For 14 crystals of space group C2/m, minimum direct gap and formation energy were calculated with PBE using CP2K. The results are given below. Unlike the other quantities, the mean atomic mass requires no calculation of the crystal. It is fixed by the formula.

| crystal | minimum direct gap (eV) | formation energy (eV/atom) | mean atomic mass (u) |
|---|---|---|---|
| K2LaAlTe4 | 0.255 | -1.0252 | 94 |
| As4TeSeO4 | 0.418 | -0.5038 | 57 |
| NbCuO3 | 1.089 | -1.9004 | 41 |
| Sr4NbBiO8 | 1.234 | -2.4381 | 56 |
| Sc3GaN4 | 1.313 | -1.4665 | 33 |
| HfGeN2 | 1.408 | -0.7064 | 70 |
| NaAg4I5 | 1.413 | -0.5467 | 109 |
| Ti3Bi4O12 | 2.449 | -2.0479 | 62 |
| LaLuCu2O4 | 2.466 | -2.2830 | 63 |
| HfSnO4 | 2.682 | -2.4880 | 60 |
| AlInSi2O7 | 2.935 | -2.4534 | 28 |
| LuScO3 | 3.758 | -3.4489 | 54 |
| YAlSi2O7 | 4.829 | -2.9750 | 26 |
| HfO2 | 5.281 | -3.5739 | 70 |

The highest formation energy in the table belongs to As4TeSeO4 (-0.5038 eV/atom), the lowest to HfO2 (-3.5739 eV/atom). Formation energy and minimum direct gap tend to move in opposite directions in this table. NaAg4I5 and NbCuO3 deviate from this tendency. NaAg4I5 has the higher formation energy of the two (-0.5467 eV/atom against -1.9004 eV/atom), yet its minimum direct gap is larger than that of NbCuO3 (1.413 eV against 1.089 eV). For the subset of 10 crystals that contain oxygen, the average formation energy is -2.4112 eV/atom. The complementary subset averages -0.9362 eV/atom.